## Crystals of space group P-4m2 that contain bismuth: calculated density and volume per atom

The density and volume per atom in this table belong to 13 crystals of space group P-4m2 that contain bismuth and result from calculations with PET-OMat-S in UPET. Unlike the other columns, the mean atomic mass comes from the chemical formula, not from a calculation.

| crystal | density (g/cm³) | mean atomic mass (u) | volume per atom (Å³) |
|---|---|---|---|
| Ca2ScMnBi4 | 7.2 | 127.0 | 29.1 |
| AlGaBi2 | 6.3 | 128.7 | 33.8 |
| LaGdPt2Bi2 | 11.3 | 184.0 | 27.1 |
| Ga2BiAs | 6.2 | 105.8 | 28.6 |
| Al2BiSb | 5.0 | 96.2 | 31.8 |
| Ca2ZrMnBi4 | 7.7 | 132.8 | 28.6 |
| Ba3Mg2Bi3 | 5.6 | 135.9 | 40.1 |
| Al2GaBiSb4 | 5.1 | 102.5 | 33.5 |
| YScPt2Bi2 | 10.7 | 157.0 | 24.4 |
| SrHfBi4Sb2 | 9.4 | 168.2 | 29.8 |
| Zr2Co2BiSb | 9.0 | 105.2 | 19.5 |
| Ca2TiMnBi4 | 7.6 | 127.4 | 27.9 |
| Li4Ag2BiSb | 6.2 | 71.8 | 19.2 |

Sort the table by density, and the mean atomic mass mostly increases along with it. Zr2Co2BiSb does not fit this tendency: its density is higher than that of Ba3Mg2Bi3 (9.0 g/cm³ against 5.6 g/cm³), yet its mean atomic mass is lower, 105.2 u against 135.9 u.

Although the atoms of Ba3Mg2Bi3 are heavier, it is the less dense of the two, because they take up more room: 40.1 Å³ per atom against 19.5 Å³ for Zr2Co2BiSb. Averaged over the 3 crystals that contain aluminium, the density comes to 5.5 g/cm³. The other crystals give a mean of 8.1 g/cm³.